This table covers 8 films with (11-20) faces. For each, the band gap, electron affinity and ionisation energy were computed with WC. GPAW 26.7.0 was used. A separate method, PBEsol, was used earlier to relax the structures.

```
crystal          crystal structure    film  band gap (eV)  electron affinity (eV)  ionisation energy (eV)
AlGaO3(11-20)                  R3c   9.8 Å          2.279                    4.85                     7.1
AlSb(11-20)               wurtzite  10.9 Å          1.124                    3.76                     4.9
ZnSe(11-20)               wurtzite   6.0 Å          2.387                    3.55                     5.9
AlP(11-20)                wurtzite   5.8 Å          1.251                    4.54                     5.8
GaInSb2(11-20)                P3m1   6.7 Å          0.503                    4.31                     4.8
AlGaPN(11-20)                 P3m1   3.5 Å          2.433                    3.08                     5.5
InTlS2(11-20)                 R-3m   3.8 Å          1.620                    4.10                     5.7
Ge3TeSeS(11-20)               P3m1   4.0 Å          0.977                    3.79                     4.8
```

A tendency is seen between band gap and ionisation energy. Where the band gap is larger, the ionisation energy is mostly higher too. One exception is AlGaPN(11-20) compared with AlGaO3(11-20): AlGaPN(11-20) has the larger band gap of the two (2.433 eV against 2.279 eV), yet its ionisation energy is lower (5.5 eV against 7.1 eV). Of all entries, the band gap of AlGaPN(11-20) is largest (2.433 eV). That of GaInSb2(11-20) is smallest (0.503 eV).